The table lists elastic constant C11, bulk modulus, shear modulus and Poisson's ratio for 10 crystals that contain tellurium. All values were calculated with PBEsol in the unnamed code.

| crystal | structure | C11 (GPa) | bulk modulus (GPa) | shear modulus (GPa) | Poisson's ratio |
|---|---|---|---|---|---|
| TeSO6 | R-3 | 280 | 136.69 | 139.2 | 0.120 |
| Mg8TeSe4S3 | R-3m | 126 | 66.35 | 44.9 | 0.224 |
| GaInTe2 | I4/mcm | 44 | 28.74 | 18.4 | 0.237 |
| ThTeO | P4/nmm | 189 | 101.19 | 62.4 | 0.244 |
| KNaGa2Te4 | I422 | 35 | 22.85 | 12.9 | 0.263 |
| PdTe2 | CdI2 type | 125 | 68.76 | 29.4 | 0.313 |
| AlAuTe2 | I-42d | 74 | 56.92 | 19.9 | 0.344 |
| MgHgTe2 | R3m | 61 | 38.64 | 12.6 | 0.353 |
| Mg5Te4S | I-4m2 | 61 | 39.21 | 12.2 | 0.359 |
| CuTe | zinc blende | 71 | 66.50 | 7.1 | 0.448 |

The elastic constant C11 and the bulk modulus tend to rise together in this table. Compare Mg8TeSe4S3 with PdTe2. The elastic constant C11 of Mg8TeSe4S3 is higher: 126 GPa against 125 GPa. The bulk modulus of Mg8TeSe4S3 is lower: 66.35 GPa against 68.76 GPa.